For 7 crystals of two elements, the table reports volume per atom, formation energy and Fermi velocity as obtained from calculations with r2SCAN+rVV10. These calculations were carried out in VASP 6.6.1.

```
crystal	volume per atom (Å³)	formation energy (eV/atom)	mean Fermi velocity (×10⁵ m/s)
PtB (P6_3/mmc)	11.208	0.20	6.259
PbTe (CsCl type)	30.903	-0.25	5.975
Nb2W (I4/mmm)	17.111	-0.03	5.450
Nb3Cu (Cmmm)	16.609	0.04	4.373
AlW3 (P2/m)	15.381	0.04	4.237
PtRu3 (Pmm2)	13.858	0.05	4.081
Ti3Cu (Cu3Au type)	15.409	0.04	1.623
```

Of the crystals listed, PtB has the highest formation energy, at 0.20 eV/atom. The lowest formation energy belongs to PbTe, at -0.25 eV/atom. Where the formation energy is higher, the volume per atom is usually smaller.